Below are calculated Young's modulus, maximum zone-centre phonon frequency without LO shift and elastic constant C13 for 8 crystals that contain sodium. The values come from LDA calculations run in the unnamed plane-wave code.

| crystal | Young's modulus (GPa) | max. phonon at Γ, no LO shift (cm⁻¹) | C13 (GPa) |
|---|---|---|---|
| NaTaNbCuO6 (R3) | 163 | 889.22 | 144.10 |
| KNaTaNbO6 (R3) | 184 | 942.72 | 85.49 |
| NaLiTaNbO6 (R3) | 189 | 924.07 | 77.73 |
| Na2TaNbO6 (P4/mmm) | 293 | 907.42 | 76.74 |
| Na2PdC2 (P-3m1) | 61 | 1878.35 | 19.49 |
| Na2MgHg (P6_3/mmc) | 20 | 209.81 | 15.87 |
| Na2MgZn (P6_3/mmc) | 19 | 211.10 | 15.21 |
| Na2MgCd (P6_3/mmc) | 18 | 204.83 | 13.89 |

Where the elastic constant C13 is higher, the Young's modulus is usually higher too. NaTaNbCuO6 has a higher elastic constant C13 than Na2TaNbO6, 144.10 GPa against 76.74 GPa, but a lower Young's modulus, 163 GPa against 293 GPa. This runs against the trend. NaTaNbCuO6 has the highest elastic constant C13 in the table (144.10 GPa), and Na2MgCd has the lowest elastic constant C13 (13.89 GPa). Replacing one element by the next one down its group does not shift the elastic constant C13 consistently: Na2MgZn 15.21 GPa, Na2MgCd 13.89 GPa, Na2MgHg 15.87 GPa.

Synthesisability is outside the scope of these calculations, and some entries are hypothetical.